Using PBEsol within GPAW 26.7.0, we calculated the mean nearest-neighbour distance and density of states near the Fermi level of 10 films with (11-20) faces. The results are collected in the table.

| crystal | crystal structure | film | mean nearest-neighbour distance (Å) | DOS within 0.2 eV of the Fermi level (states/eV per atom) |
|---|---|---|---|---|
| In2Bi(11-20) | P-6m2 | 5.4 Å | 3.170 | 0.455 |
| CdAu(11-20) | WC type | 7.6 Å | 2.819 | 0.449 |
| BaGa4Sn(11-20) | P3m1 | 4.8 Å | 2.773 | 0.347 |
| AuPd(11-20) | – | 8 Å, Au at the surface | 2.702 | 0.935 |
| CoPd(11-20) | WC type | 7.9 Å | 2.430 | 1.220 |
| NbSi2B(11-20) | R3m | 7.8 Å | 2.212 | 0.532 |
| MoC(11-20) | – | 7 Å, C at the surface | 2.101 | 0.458 |
| TiV2N3(11-20) | – | 8 Å, Ti at the surface | 2.002 | 0.472 |
| LiMoC2(11-20) | R-3m | 7.7 Å | 1.950 | 0.273 |
| AlB2(11-20) | – | 8 Å, Al at the surface | 1.910 | 0.176 |

Of all entries, In2Bi(11-20) shows the largest mean nearest-neighbour distance, 3.170 Å, whereas the mean nearest-neighbour distance of AlB2(11-20), 1.910 Å, is the smallest. Within this table, no clear relation between the mean nearest-neighbour distance and the density of states near the Fermi level is apparent.